# Computed ionisation energy, band gap and mean nearest-neighbour distance for films that contain zirconium

The table below gives calculated values of the ionisation energy, band gap and mean nearest-neighbour distance for 11 films that contain zirconium. All calculations used r2SCAN as implemented in the unnamed code.

<table>
<tr><th>crystal</th><th>crystal structure</th><th>film</th><th>ionisation energy (eV)</th><th>band gap (eV)</th><th>mean nearest-neighbour distance (Å)</th></tr>
<tr><td>Ba2ZrO4(100)</td><td>I4/mmm</td><td>10.4 Å</td><td>3.86</td><td>3.09</td><td>2.2376</td></tr>
<tr><td>ZrCoBi(110)</td><td>half-Heusler</td><td>8.8 Å</td><td>4.09</td><td>0.34</td><td>2.5335</td></tr>
<tr><td>ZrGeTe4(110)</td><td>Cmc2_1</td><td>7.7 Å</td><td>4.87</td><td>0.56</td><td>2.7152</td></tr>
<tr><td>ZrSO(100)</td><td>P4/nmm</td><td>10.7 Å</td><td>6.17</td><td>1.88</td><td>2.3084</td></tr>
<tr><td>ZrO2(100)</td><td>P4_2/nmc</td><td>7.2 Å</td><td>6.18</td><td>4.01</td><td>2.0163</td></tr>
<tr><td>ZrGeO4(010)</td><td>Cmmm</td><td>10.0 Å</td><td>7.17</td><td>1.25</td><td>1.9380</td></tr>
<tr><td>Zr5Ti5Se2O18(100)</td><td>–</td><td>10 Å, Se at the surface</td><td>7.23</td><td>2.47</td><td>1.9676</td></tr>
<tr><td>ZrHfO4(100)</td><td>P2_1</td><td>5.1 Å</td><td>7.63</td><td>3.99</td><td>1.9988</td></tr>
<tr><td>Zr3HfO8(001)</td><td>Immm</td><td>6.9 Å</td><td>7.70</td><td>4.29</td><td>1.9974</td></tr>
<tr><td>ZrHf3O8(100)</td><td>Cmmm</td><td>6.8 Å</td><td>7.74</td><td>4.56</td><td>1.9878</td></tr>
<tr><td>ZrTiO4(100)</td><td>Pmn2_1</td><td>3.9 Å</td><td>7.90</td><td>4.70</td><td>1.8377</td></tr>
</table>

A higher ionisation energy is, for most entries, accompanied by a larger band gap. One departure from this trend involves ZrGeO4(010) and Ba2ZrO4(100): although the ionisation energy of ZrGeO4(010) is higher (7.17 eV versus 3.86 eV), its band gap, 1.25 eV, is smaller than that of Ba2ZrO4(100), 3.09 eV.

Likewise, Zr5Ti5Se2O18(100) shows a higher ionisation energy than ZrO2(100) (7.23 eV and 6.18 eV, respectively) but a band gap that is smaller (2.47 eV against 4.01 eV). For ZrSO(100) and ZrO2(100), the ionisation energy is nearly identical (6.17 eV, 6.18 eV), while the band gap differs clearly (1.88 eV, 4.01 eV). At 4.70 eV, the band gap of ZrTiO4(100) is the largest in the table. That of ZrCoBi(110), 0.34 eV, is the smallest.